We calculated the net spin moment per atom and Fermi velocity of 7 crystals of space group P4/mmm that contain palladium. The method was PBE. The calculations ran in FLEUR. The mean atomic mass comes from the formula alone. No calculation was needed for it.

```
crystal  net moment per atom (μB)  mean atomic mass (u)  mean Fermi velocity (×10⁵ m/s)
Fe2CoPd                       1.9                  69.3                            3.34
Zn2FePd                       0.6                  73.3                            4.59
MnPd                          2.2                  80.7                            5.95
FePd                          1.7                  81.1                            4.70
Fe2PdPt                       1.7                 103.3                            4.63
Ni2PdPt                       0.5                 104.7                            2.64
Co2PdPt                       1.1                 104.8                            3.15
```

MnPd has the largest net spin moment per atom, with 2.2 μB. Ni2PdPt has the smallest, with 0.5 μB. Crystals with a higher Fermi velocity mostly have a larger net spin moment per atom as well. Compare FePd with Fe2CoPd. FePd has a Fermi velocity of 4.70 ×10⁵ m/s, Fe2CoPd one of 3.34 ×10⁵ m/s. Still, FePd has a smaller net spin moment per atom, with 1.7 μB against 1.9 μB. A similar Fermi velocity does not mean a similar net spin moment per atom. Zn2FePd and Fe2PdPt show this. Their Fermi velocities are 4.59 ×10⁵ m/s and 4.63 ×10⁵ m/s, their net spin moments per atom 0.6 μB and 1.7 μB.